Films with (001) faces: electron affinity, band gap and ionisation energy

The table below lists electron affinity, band gap and ionisation energy for 6 films with (001) faces. All values are calculated, using PBEsol in SIESTA 5.4.2. All crystal structures come from an earlier relaxation with PBE.

| crystal | crystal structure | film | electron affinity (eV) | band gap (eV) | ionisation energy (eV) |
|---|---|---|---|---|---|
| HfGeO4(001) | I4_1/a | 5.3 Å | 4.08 | 3.2 | 7.238 |
| SiO2(001) | P4_2/mnm | 4.0 Å | 5.36 | 1.7 | 7.093 |
| HfSnO4(001) | P2_1/c | 10.8 Å | 4.49 | 2.1 | 6.569 |
| Ge(001) | diamond | 8.6 Å, H-capped | 3.70 | 1.1 | 4.817 |
| In2MoO6(001) | P4_2/mnm | 19.3 Å | 3.66 | 0.9 | 4.520 |
| SrLaI4(001) | C2/c | 12.4 Å | 2.30 | 0.4 | 2.691 |

Of all these crystals, SiO2(001) has the largest electron affinity and SrLaI4(001) the smallest. The values are 5.36 eV and 2.30 eV. Electron affinity and ionisation energy tend to go together. Where the electron affinity is larger, the ionisation energy is usually higher too. HfGeO4(001) and SiO2(001) are a counterexample. With 5.36 eV against 4.08 eV, SiO2(001) has the larger electron affinity. But its ionisation energy is lower: 7.093 eV, against 7.238 eV for HfGeO4(001).